### Bulk modulus and transverse speed of sound for crystals that contain lead

The table lists bulk modulus and transverse speed of sound for 8 crystals that contain lead, calculated with PBEsol in GPAW 26.7.0. Mean atomic mass comes from the formula, not from the calculations.

```
crystal                   bulk modulus (GPa)  mean atomic mass (u)  transverse speed of sound (km/s)
SnPb3Te4 (Cmmm)                         45.7                156.34                             1.898
KPbF3 (cubic perovskite)                44.6                 60.66                             1.780
WMoPb2O8 (I-4)                          74.9                 68.52                             1.831
Cs2CdPbCl6 (Fm-3m)                      29.6                 79.81                             1.646
Pb3Se2S (P-3m1)                         56.1                135.27                             1.950
GePb (wurtzite)                         43.1                139.91                             1.654
CsPbBrCl2 (P4/mmm)                      24.2                 98.18                             1.482
Si7PbC8 (F-43m)                        201.6                 31.24                             5.743
```

Of all entries, Si7PbC8 has the highest bulk modulus (201.6 GPa) and CsPbBrCl2 the lowest (24.2 GPa). A higher transverse speed of sound tends to go with a higher bulk modulus. Compare SnPb3Te4 with WMoPb2O8. With 1.898 km/s, SnPb3Te4 has the higher transverse speed of sound (against 1.831 km/s), yet its bulk modulus of 45.7 GPa is lower than the 74.9 GPa of WMoPb2O8.